# Table of work function, band gap, surface energy and mean nearest-neighbour distance for films with (11-20) faces

Below are PBEsol values of work function, band gap, surface energy and mean nearest-neighbour distance for 18 films with (11-20) faces, all calculated with VASP 6.6.1.

| crystal | crystal structure | film | work function (eV) | band gap (eV) | surface energy (J/m²) | mean nearest-neighbour distance (Å) |
|---|---|---|---|---|---|---|
| HfWC(11-20) | P3m1 | 7.7 Å | 3.558 | 0.000 | 3.2 | 2.10 |
| BaAgAs(11-20) | P6_3/mmc | 6.8 Å | 3.674 | 0.000 | 0.9 | 2.79 |
| TaWC(11-20) | P3m1 | 4.6 Å | 3.883 | 0.000 | 3.7 | 2.07 |
| TaNbP2(11-20) | P-6m2 | 9.9 Å | 4.108 | 0.000 | 2.7 | 2.48 |
| WMoC(11-20) | P3m1 | 7.6 Å | 4.214 | 0.000 | 3.5 | 2.06 |
| MgTiNi2Bi2(11-20) | R3m | 6.4 Å | 4.272 | 0.000 | 1.2 | 2.52 |
| CuAg(11-20) | R-3m | 9.6 Å | 4.290 | 0.000 | 1.3 | 2.59 |
| Ag2PdSn(11-20) | P3m1 | 6.1 Å | 4.333 | 0.000 | 0.8 | 2.68 |
| ScGaInN3(11-20) | P3m1 | 4.8 Å | 4.571 | 0.000 | 2.2 | 2.07 |
| CoCuSbAs(11-20) | P3m1 | 5.7 Å | 4.652 | 0.000 | 1.2 | 2.37 |
| Ru2N(11-20) | R-3m | 6.8 Å | 4.660 | 0.000 | 2.2 | 2.02 |
| WP(11-20) | WC type | 6.4 Å | 4.666 | 0.000 | 2.6 | 2.41 |
| AlIn2SbP2(11-20) | P-3m1 | 3.8 Å | 4.704 | 0.000 | 0.5 | 2.49 |
| AlNi2AuSb2(11-20) | R3m | 4.2 Å | 4.705 | 0.000 | 1.0 | 2.44 |
| PdSb(11-20) | NiAs type | 8.2 Å | 4.785 | 0.000 | 0.9 | 2.65 |
| CoNi2Si6(11-20) | P-3m1 | 5.7 Å | 5.010 | 0.000 | 1.7 | 2.30 |
| CoNiPt2Si2(11-20) | R3m | 7.7 Å | 5.047 | 0.000 | 2.2 | 2.28 |
| ZnCuSe2(11-20) | R3m | 5.8 Å | 5.659 | 0.000 | 0.5 | 2.34 |

For WP(11-20) and AlNi2AuSb2(11-20), the mean nearest-neighbour distance is almost the same, 2.41 Å and 2.44 Å, whereas the surface energy is clearly different, 2.6 J/m² and 1.0 J/m². In most cases, the larger the mean nearest-neighbour distance, the lower the surface energy. Exceptions exist. One is CuAg(11-20), whose mean nearest-neighbour distance of 2.59 Å is larger than the 2.34 Å of ZnCuSe2(11-20), while its surface energy of 1.3 J/m² is higher than the 0.5 J/m² of ZnCuSe2(11-20). The 3 crystals that contain carbon have a mean surface energy of 3.5 J/m², the others one of 1.5 J/m².